**Computed volume per atom and band gap of crystals that contain magnesium**

Using SIESTA 5.4.2 at the PBEsol+D3 level, we obtain the volume per atom and band gap of 13 crystals that contain magnesium, listed in the table. Unlike the other columns, the mean atomic mass results from the formula alone.

| crystal | volume per atom (Å³) | band gap (eV) | mean atomic mass (u) |
|---|---|---|---|
| Mg5ZnO6 (C2/m) | 9.35 | 3.6 | 23.6 |
| MgZnO2 (I4_1/amd) | 9.41 | 2.1 | 30.4 |
| Mg2Zn3CdO6 (P3m1) | 9.97 | 1.4 | 37.8 |
| MgF2 (rutile) | 11.07 | 6.7 | 20.8 |
| MgZnO2 (P-6m2) | 11.13 | 1.3 | 30.4 |
| MgZn2CdO4 (Pm) | 13.20 | 0.9 | 41.4 |
| CaMgS2 (P4/mmm) | 19.90 | 2.1 | 32.1 |
| MgZn4SeS4 (R3m) | 20.35 | 1.9 | 49.3 |
| MgS (wurtzite) | 22.62 | 3.4 | 28.2 |
| MgCd2S3 (I-4m2) | 23.38 | 1.9 | 57.6 |
| MgCdS2 (R3m) | 23.47 | 2.0 | 50.2 |
| MgCd5S6 (P31m) | 24.06 | 1.7 | 64.9 |
| MgCdSe2 (R3m) | 26.94 | 1.4 | 73.7 |

- Sorting by volume per atom, we find that the mean atomic mass mostly rises along with it.
- MgS departs from this tendency. Its volume per atom is larger than that of Mg2Zn3CdO6 (22.62 Å³ against 9.97 Å³), but its mean atomic mass is lower (28.2 u against 37.8 u).
- A further exception appears for MgF2 and MgZnO2 (I4_1/amd). Although MgF2 has the larger volume per atom, with 11.07 Å³ against 9.41 Å³ for MgZnO2 (I4_1/amd), the calculation gives MgF2 a mean atomic mass of 20.8 u, which is lower than the 30.4 u of MgZnO2 (I4_1/amd).
- MgCdSe2 gives the largest volume per atom, 26.94 Å³. At the other end, Mg5ZnO6 gives 9.35 Å³.
- The mean volume per atom is 10.61 Å³ among the 5 crystals that contain oxygen and 21.47 Å³ among the others.